Calculations with PBEsol in VASP supplied the outward shift of the neighbours, maximum gap near the Fermi level and maximum shift of a host atom of the 10 arsenic vacancies in crystals that contain phosphorus shown in the table.

```
crystal,crystal structure,defect,mean outward shift of neighbours (Å),max. gap near the Fermi level (eV),max. shift of a host atom (Å)
B3SbAsP,P3m1,"As vacancy, cell of 23 atoms",0.732,0.581,0.9
Mg3AsP,Pmm2,"As vacancy, cell of 29 atoms",-0.028,0.420,0.1
Al4SbAs2P,I-4,"As vacancy (site 1 of 2), cell of 31 atoms",-0.137,0.212,0.8
GaIn2As2P,Imm2,"As vacancy (next to 2 Ga and 2 In), cell of 29 atoms",-0.151,0.770,0.6
Al3In2As4P,Imm2,"As vacancy (site 1 of 4), cell of 29 atoms",-0.171,0.682,0.8
Al8As5P3,Pm,"As vacancy (site 2 of 5), cell of 31 atoms",-0.198,0.275,0.4
Ga4As3P,Pmm2,"As vacancy (site 2 of 2), cell of 31 atoms",-0.211,0.589,0.5
GaInAsP,I2_12_12_1,"As vacancy, cell of 31 atoms",-0.226,0.310,0.5
Al4In2As3P3,Cm,"As vacancy (next to 3 Al and 1 In), cell of 35 atoms",-0.239,0.710,0.6
Ga5As4P,Cm,"As vacancy (site 1 of 4), cell of 29 atoms",-0.241,0.310,0.7
```

Among the crystals listed, the As vacancy in B3SbAsP has the largest maximum shift of a host atom, at 0.9 Å, and the As vacancy in Mg3AsP the smallest maximum shift of a host atom, at 0.1 Å. In these crystals, the outward shift of the neighbours and the maximum shift of a host atom do not appear to be related in any clear way.